Calculations with PBE, carried out in Quantum ESPRESSO 7.5, gave the electronic permittivities of 15 crystals that contain oxygen shown in the table. Prior to these calculations, the structures were relaxed with PBEsol. The mean atomic mass column was determined from the composition alone and did not depend on the calculations.

```json
[
  {"crystal": "KNO2", "structure": "Cm", "electronic relative permittivity": 2.084, "mean atomic mass (u)": 21.3},
  {"crystal": "SiO2", "structure": "P6_322", "electronic relative permittivity": 2.157, "mean atomic mass (u)": 20.0},
  {"crystal": "NaNO2", "structure": "Imm2", "electronic relative permittivity": 2.261, "mean atomic mass (u)": 17.2},
  {"crystal": "MgO", "structure": "rock salt", "electronic relative permittivity": 3.212, "mean atomic mass (u)": 20.2},
  {"crystal": "SiO2", "structure": "rutile", "electronic relative permittivity": 3.408, "mean atomic mass (u)": 20.0},
  {"crystal": "Mg2ZnO3", "structure": "P-3m1", "electronic relative permittivity": 3.726, "mean atomic mass (u)": 27.0},
  {"crystal": "SiGeO4", "structure": "Cmmm", "electronic relative permittivity": 3.860, "mean atomic mass (u)": 27.5},
  {"crystal": "SnSiO4", "structure": "Cmmm", "electronic relative permittivity": 4.040, "mean atomic mass (u)": 35.1},
  {"crystal": "HfSiO4", "structure": "Cmmm", "electronic relative permittivity": 4.198, "mean atomic mass (u)": 45.1},
  {"crystal": "GeO2", "structure": "rutile", "electronic relative permittivity": 4.360, "mean atomic mass (u)": 34.9},
  {"crystal": "HfO2", "structure": "P4_2/mnm", "electronic relative permittivity": 4.568, "mean atomic mass (u)": 70.2},
  {"crystal": "HfO2", "structure": "P4_2/nmc", "electronic relative permittivity": 4.970, "mean atomic mass (u)": 70.2},
  {"crystal": "RbNbO3", "structure": "Amm2", "electronic relative permittivity": 5.298, "mean atomic mass (u)": 45.3},
  {"crystal": "LiNbO3", "structure": "R3c", "electronic relative permittivity": 5.396, "mean atomic mass (u)": 29.6},
  {"crystal": "KNbO3", "structure": "R3m", "electronic relative permittivity": 5.457, "mean atomic mass (u)": 36.0}
]
```

- The electronic permittivity tended to be higher where the mean atomic mass was higher, with some exceptions.
- The trend was broken by HfSiO4 and LiNbO3: although the mean atomic mass was higher for HfSiO4 (45.1 u) than for LiNbO3 (29.6 u), the electronic permittivity of HfSiO4 was lower, at 4.198 against 5.396.
- HfO2 (P4_2/mnm) and KNbO3 also ran counter to the tendency, in that HfO2 (P4_2/mnm) had a higher mean atomic mass than KNbO3 (70.2 u and 36.0 u, respectively) but an electronic permittivity that was lower (4.568 compared with 5.457).
- Among these crystals, the electronic permittivity reached its maximum of 5.457 for KNbO3 and its minimum of 2.084 for KNO2.
- A mean electronic permittivity of 5.384 was found for the 3 crystals that contain niobium, against 3.570 for the others.